**Volume per atom and density of crystals that contain zinc**

I calculated the volume per atom and density of 11 crystals that contain zinc with PBE+D4 in CP2K 2026.2, and the table below lists the results.

\begin{tabular}{lrrr}
\hline
crystal & structure & volume per atom (Å³) & density (g/cm³) \\
\hline
Zn5HgTe4Se2 & P3m1 & 27.6 & 5.99 \\
MgZn2S3 & I-4m2 & 20.6 & 3.38 \\
ZnCdSeS & P3m1 & 24.2 & 4.96 \\
MgZn2O3 & I-4m2 & 12.2 & 4.62 \\
HgZnTe2 & R3m & 32.0 & 6.76 \\
Sr2ZnN2 & I4/mmm & 19.2 & 4.65 \\
ZnCdTe2 & P-4m2 & 31.7 & 5.66 \\
MgZnTe2 & R3m & 31.0 & 4.62 \\
Zn4CdTe5 & I-4m2 & 29.9 & 5.63 \\
MgZn2Se3 & I-4m2 & 24.1 & 4.50 \\
Zn8Te4SeS3 & I-4m2 & 24.3 & 5.16 \\
\hline
\end{tabular}

As a rule, a higher density goes with a larger volume per atom in this table. Zn8Te4SeS3 does not fit this: its density is higher than that of MgZnTe2 (5.16 g/cm³ against 4.62 g/cm³), yet its volume per atom is smaller (24.3 Å³ against 31.0 Å³). For the density I divide the mean atomic mass (in u) by the volume per atom (in Å³). The factor 1.6605 converts the result to g/cm³.